**Table: volume per atom, density and formation energy of crystals of space group Pn-3m**

The table lists volume per atom, density and formation energy for 7 crystals of space group Pn-3m, calculated with LDA in CP2K 2026.2. Unlike the other columns, the mean atomic mass needs no calculation: the formula fixes it.

```
crystal,mean atomic mass (u),volume per atom (Å³),density (g/cm³),formation energy (eV/atom)
Zn3P2,51.62,17.32,4.9,0.02
Mg3Sb2,63.29,28.73,3.7,-0.18
Cd3P2,79.84,22.90,5.8,0.22
Sn3P2,83.62,26.89,5.2,0.36
Zn3Sb2,87.93,23.72,6.2,0.19
Cd3Sb2,116.15,29.61,6.5,0.19
Hg3Sb2,169.06,30.13,9.3,0.23
```

In most cases a higher density comes with a higher mean atomic mass. The comparison between Zn3P2 and Mg3Sb2 breaks the pattern. The density is 4.9 g/cm³ for Zn3P2 and 3.7 g/cm³ for Mg3Sb2, but the mean atomic mass of Zn3P2, 51.62 u, is lower than the 63.29 u found for Mg3Sb2. Mg3Sb2 is less dense than Zn3P2 despite heavier atoms. The cause is the volume per atom, 28.73 Å³ for Mg3Sb2 and 17.32 Å³ for Zn3P2, as density depends only on mass and volume per atom. Going down the group in Zn3Sb2 6.2 g/cm³, Cd3Sb2 6.5 g/cm³, Hg3Sb2 9.3 g/cm³, the density goes up at each step. The density is highest for Hg3Sb2 and lowest for Mg3Sb2, at 9.3 g/cm³ and 3.7 g/cm³.